# Calculated density, volume per atom and maximum zone-centre phonon frequency without LO shift for crystals that contain scandium

Here you will find 11 crystals that contain scandium together with their density, volume per atom and maximum zone-centre phonon frequency without LO shift. Every value comes from an r2SCAN+SOC calculation run in the unnamed code.

| crystal | density (g/cm³) | volume per atom (Å³) | max. phonon at Γ, no LO shift (cm⁻¹) |
|---|---|---|---|
| Sc3AlN4 (Cmmm) | 4.2 | 10.652 | 710 |
| ScP (rock salt) | 3.4 | 18.804 | 301 |
| ScS (rock salt) | 3.6 | 17.672 | 316 |
| Sc3InN4 (Cmmm) | 5.4 | 11.697 | 632 |
| ScTe (rock salt) | 5.6 | 25.496 | 199 |
| ScSb (rock salt) | 5.4 | 25.431 | 209 |
| ScAs (rock salt) | 4.9 | 20.507 | 234 |
| ScBi (rock salt) | 7.8 | 27.005 | 188 |
| ScSe (rock salt) | 5.1 | 20.360 | 238 |
| Sc3GaN4 (Cmmm) | 4.9 | 10.931 | 681 |
| ScN (rock salt) | 4.3 | 11.375 | 301 |

- Of all entries, Sc3AlN4 has the smallest volume per atom and ScBi the largest, at 10.652 Å³ and 27.005 Å³ respectively.
- On the whole, maximum zone-centre phonon frequency without LO shift and volume per atom move in opposite directions here: a higher maximum zone-centre phonon frequency without LO shift usually comes with a smaller volume per atom.
- The trend does not hold for ScS and ScN. ScS has a higher maximum zone-centre phonon frequency without LO shift than ScN (316 cm⁻¹ and 301 cm⁻¹). Its volume per atom of 17.672 Å³ is still larger than the 11.375 Å³ of ScN.